Films that contain nitrogen and their calculated electron affinity and mean nearest-neighbour distance

For 11 films that contain nitrogen, the electron affinity and mean nearest-neighbour distance were obtained from r2SCAN+D4 calculations in the unnamed plane-wave code and are collected in the following table.

| crystal | crystal structure | film | electron affinity (eV) | mean nearest-neighbour distance (Å) |
|---|---|---|---|---|
| CsCN(010) | Amm2 | 8.6 Å | 1.0 | 1.861 |
| InAlN2(11-20) | R-3m | 9.2 Å | 4.5 | 2.006 |
| In3P2N(11-20) | P3m1 | 3.9 Å | 3.7 | 2.276 |
| Ga5AsP3N(100) | Imm2 | 3.8 Å | 4.3 | 2.174 |
| Ga2PN(11-20) | P3m1 | 3.5 Å | 3.1 | 1.937 |
| AlN(11-20) | wurtzite | 6.3 Å | 2.6 | 1.813 |
| Si3N4(0001) | P6_3/m | 5.8 Å | 3.5 | 1.653 |
| Sr2NF(001) | Fd-3m | 13.2 Å | 1.3 | 2.554 |
| Al2BN3(100) | Cmc2_1 | 13.4 Å | 1.7 | 1.684 |
| Ga3AlN4(010) | C2/m | 6.0 Å | 4.8 | 1.932 |
| Zn2GaNO2(100) | Cmc2_1 | 9.6 Å | 3.8 | 1.905 |

No consistent trend linking the electron affinity to the mean nearest-neighbour distance can be identified from the values listed. Among the crystals considered, Ga3AlN4(010) has the largest electron affinity, at 4.8 eV, while the smallest electron affinity, 1.0 eV, is obtained for CsCN(010).